**Maximum atomic spin moment, band gap on the k-point mesh and volume per atom of crystals that contain barium**

I ran PBE+U calculations in VASP for 9 crystals that contain barium, and the table collects their maximum atomic spin moment, band gap on the k-point mesh and volume per atom. Zero stands for any gap under 0.1 eV.

```
crystal      structure  max. spin moment of an atom (μB)  gap on the k-point mesh (eV)  volume per atom (Å³)
BaV6O16           Amm2                              0.00                          0.50                  11.9
BaV2Ag2O7       I4/mmm                              0.00                          0.41                  13.1
Ba2VSbO6        I4/mmm                              1.88                          1.39                  13.8
BaY2MnO5        I4/mcm                              4.44                          2.84                  14.3
Ba5Cr4CoO14      P-3m1                              2.85                          0.00                  14.6
BaTiFe2O6         R-3c                              4.25                          2.71                  14.8
Ba3NiRhO6         R-3c                              1.76                          0.00                  15.4
Ba4VRuO8        P4/mmm                              0.98                          0.00                  15.5
Ba2Cr2SiO7        P2_1                              2.98                          1.43                  16.3
```

As a rule, the larger the maximum atomic spin moment, the larger the band gap on the k-point mesh, although the trend is not strict. One exception is Ba5Cr4CoO14: its maximum atomic spin moment is larger than that of BaV6O16 (2.85 μB against 0.00 μB), yet its band gap on the k-point mesh is smaller (0.00 eV against 0.50 eV).

Calculations of this kind don't show whether all of these crystals can be made. Some of them exist only on paper.